**Calculated minimum direct gaps of crystals that contain gallium**

Calculations with LDA in SIESTA 5.4.2 gave the minimum direct gaps shown below for 16 crystals that contain gallium. The geometries used here come from an earlier relaxation with r2SCAN. Mean atomic mass is derived from the formula, not from the calculations.

```
crystal       structure  minimum direct gap (eV)  mean atomic mass (u)
Ga3AsP2O12           C2                    3.783                  29.9
Ga4Cl7             R-3m                    2.994                  47.9
ScGaO3         P6_3/mmc                    2.961                  32.5
ScAlGa2N4            Pm                    2.853                  33.4
GaAl3N4            Pmm2                    2.634                  25.8
Al2GaInN4           I-4                    2.291                  36.8
AlGaAg2O4         P-3m1                    2.160                  47.1
AlGa2InO6            Cm                    2.014                  37.7
Al2GaP3            P3m1                    1.976                  36.1
GaN         zinc blende                    1.893                  41.9
RbHf2GaO6        P4/mmm                    1.760                  60.8
Y2GaTlO6             R3                    1.682                  54.8
YGa2N3             C2/c                    1.635                  45.1
Al7GaAs8          P-4m2                    1.424                  53.6
GaIn2AsP2            Cc                    0.430                  72.7
AlGa2InAs4        P-4m2                    0.340                  72.6
```

Crystals with a larger minimum direct gap mostly have a lower mean atomic mass. Ga4Cl7 departs from the tendency relative to Al2GaP3: a larger minimum direct gap (2.994 eV against 1.976 eV) with a higher mean atomic mass (47.9 u against 36.1 u).

Mean minimum direct gap: 1.269 eV for the 4 crystals that contain indium, 2.313 eV for the rest. Of all entries, Ga3AsP2O12 has the largest minimum direct gap (3.783 eV). The smallest belongs to AlGa2InAs4 (0.340 eV).